**Table of band gap and effective electron mass for crystals of space group Cm**

For 16 crystals of space group Cm, we calculated the band gap and effective electron mass with LDA in SIESTA 5.4.2, and the results are collected below. Structures were not relaxed in these runs but taken from a prior relaxation with PBE+D3(BJ). Bear in mind that such calculations cannot tell us whether each of these crystals can be made, and some exist only on paper.

| crystal | band gap (eV) | electron mass (mₑ) |
|---|---|---|
| W3MoS6O2 | 0.759 | 0.886 |
| W3MoS2O6 | 0.805 | 0.732 |
| Ga3Te2Se | 0.688 | 0.194 |
| Ga5InTe5Se | 0.469 | 0.146 |
| Sc2Bi2Te3Se3 | 0.354 | 0.423 |
| As3PH16F4 | 5.458 | 0.597 |
| In4TeSeS2 | 0.337 | 0.076 |
| AlGa3Te2Se2 | 0.389 | 0.112 |
| Ga2In2Se3S | 0.417 | 0.086 |
| BiSbS3 | 0.453 | 0.199 |
| W3MoS4O4 | 0.717 | 0.642 |
| W3MoS8 | 0.810 | 0.596 |
| AsP3H16F4 | 5.630 | 0.613 |
| Ga5InSe4S2 | 0.723 | 0.107 |
| AsPH8F2 | 5.528 | 0.607 |
| Bi4Te3S3 | 0.452 | 0.334 |

A larger band gap tends to go with a larger effective electron mass, although not in every case. One exception is Ga5InSe4S2 against Sc2Bi2Te3Se3: Ga5InSe4S2 has the larger band gap (0.723 eV against 0.354 eV), yet its effective electron mass is smaller, at 0.107 mₑ compared with 0.423 mₑ. The band gap of W3MoS4O4 and of Ga5InSe4S2 is nearly identical, at 0.717 eV and 0.723 eV, yet the effective electron mass is 0.642 mₑ for W3MoS4O4 and 0.107 mₑ for Ga5InSe4S2. Of all the entries, W3MoS6O2 comes out with the largest effective electron mass (0.886 mₑ) and In4TeSeS2 with the smallest effective electron mass (0.076 mₑ). Averaged over the 3 entries that contain oxygen, the effective electron mass comes to 0.753 mₑ, against 0.315 mₑ for the remaining crystals.